We run the unnamed code with HSE06 on 6 point defects in crystals that contain titanium and report their calculated change in volume per atom, gap between filled and empty levels and maximum atomic spin moment in the table.

| crystal | crystal structure | defect | change in volume (%) | gap between filled and empty levels (eV) | max. spin moment of an atom (μB) |
|---|---|---|---|---|---|
| TiO2 | I4_1/amd | Cu-doped, cell of 54 atoms | -0.291 | 1.35 | 0.57 |
| MgTi2O5 | Cmcm | V-doped, cell of 48 atoms | -0.238 | 3.43 | 0.79 |
| BaTiS4 | C2/c | Nb-doped, cell of 48 atoms | 0.434 | 1.27 | 0.56 |
| SrTiO3 | I4/mcm | Mo-doped, cell of 40 atoms | 0.974 | 0.91 | 1.11 |
| CaTiGeO5 | C2/c | Ga-doped, cell of 32 atoms | 1.185 | 0.08 | 0.34 |
| PbTiO3 | P4mm | Ge-doped, cell of 30 atoms | 7.878 | 0.88 | 0.52 |

The change in volume per atom reaches its maximum for Ge-doped PbTiO3 (7.878 %) and its minimum for Cu-doped TiO2 (-0.291 %). A larger change in volume per atom tends to go with a smaller gap between filled and empty levels in this set. One exception involves V-doped MgTi2O5 and Cu-doped TiO2. The change in volume per atom of V-doped MgTi2O5 is larger (-0.238 % against -0.291 %), but its gap between filled and empty levels is larger (3.43 eV against 1.35 eV).